This table gives elastic constant C13, mean nearest-neighbour distance and elastic constant C12 for 12 crystals of four elements. The values are not measured. They were calculated with MACE-MPA-0, using MACE.

| crystal | structure | C13 (GPa) | mean nearest-neighbour distance (Å) | C12 (GPa) |
|---|---|---|---|---|
| Ta3Co3SiGe2 | P-6 | 190 | 2.4373 | 161.1 |
| ZrHf2CN2 | I4mm | 144 | 2.2535 | 191.2 |
| ZnCu2SiO4 | P-3m1 | 109 | 1.8712 | 76.7 |
| HfCdAs2O8 | I-4m2 | 109 | 1.8109 | 52.0 |
| Mg3Zn2CuO6 | P3m1 | 97 | 1.9853 | 112.1 |
| MgAg2SiO4 | I-4 | 80 | 1.8905 | 122.2 |
| La2Ti2SO5 | P4/mmm | 79 | 2.1877 | 141.2 |
| ZrHfPb2O6 | R3m | 78 | 2.1330 | 96.8 |
| Mg4SiGeO8 | I-4 | 72 | 1.7930 | 80.4 |
| Lu4MgZnPd2 | R-3m | 56 | 2.9891 | 61.8 |
| EuZnCdP2 | P3m1 | 42 | 2.6429 | 40.5 |
| AlIn2Sb2P | P3m1 | 30 | 2.6132 | 35.4 |

Of all crystals in the table, Ta3Co3SiGe2 has the highest elastic constant C13 and AlIn2Sb2P the lowest. The elastic constant C12 and the elastic constant C13 tend to rise together: a higher elastic constant C12 usually goes with a higher elastic constant C13. The tendency does not hold for ZrHfPb2O6 and HfCdAs2O8. For ZrHfPb2O6, the elastic constant C12 is 96.8 GPa and the elastic constant C13 is 78 GPa. For HfCdAs2O8, they are 52.0 GPa and 109 GPa. So ZrHfPb2O6 has the higher elastic constant C12 but the lower elastic constant C13.